The table below lists the band gap, mean nearest-neighbour distance and density of 7 crystals that contain nitrogen, as calculated with PBEsol in VASP 6.6.1. The column of mean atomic mass followed from the formula alone and was not part of the calculated results.

```json
[
  {"crystal": "W2N", "structure": "CdI2 type", "mean atomic mass (u)": 127.2, "band gap (eV)": 0.0, "mean nearest-neighbour distance (Å)": 2.16, "density (g/cm³)": 17.52},
  {"crystal": "TaNb5N6", "structure": "Amm2", "mean atomic mass (u)": 60.8, "band gap (eV)": 0.0, "mean nearest-neighbour distance (Å)": 2.21, "density (g/cm³)": 9.48},
  {"crystal": "ZrTiN", "structure": "P4/nmm", "mean atomic mass (u)": 51.0, "band gap (eV)": 0.0, "mean nearest-neighbour distance (Å)": 2.12, "density (g/cm³)": 6.24},
  {"crystal": "Sc3InN4", "structure": "Cmmm", "mean atomic mass (u)": 38.2, "band gap (eV)": 0.7, "mean nearest-neighbour distance (Å)": 2.23, "density (g/cm³)": 5.49},
  {"crystal": "Sc3InN4", "structure": "P-6m2", "mean atomic mass (u)": 38.2, "band gap (eV)": 1.3, "mean nearest-neighbour distance (Å)": 2.14, "density (g/cm³)": 4.68},
  {"crystal": "Sc3Al2GaN6", "structure": "P3m1", "mean atomic mass (u)": 28.5, "band gap (eV)": 2.6, "mean nearest-neighbour distance (Å)": 1.96, "density (g/cm³)": 3.81},
  {"crystal": "ScB3N4", "structure": "Cm", "mean atomic mass (u)": 16.7, "band gap (eV)": 1.1, "mean nearest-neighbour distance (Å)": 1.55, "density (g/cm³)": 3.27}
]
```

- Averaged over the 4 crystals that contain scandium, the band gap was 1.4 eV, and over the remaining ones 0.0 eV.
- On the whole, where the density was higher, the band gap was smaller.
- Compared with ScB3N4, Sc3InN4 (P-6m2) had a higher density, 4.68 g/cm³ against 3.27 g/cm³, and yet a larger band gap, 1.3 eV against 1.1 eV, contrary to the tendency.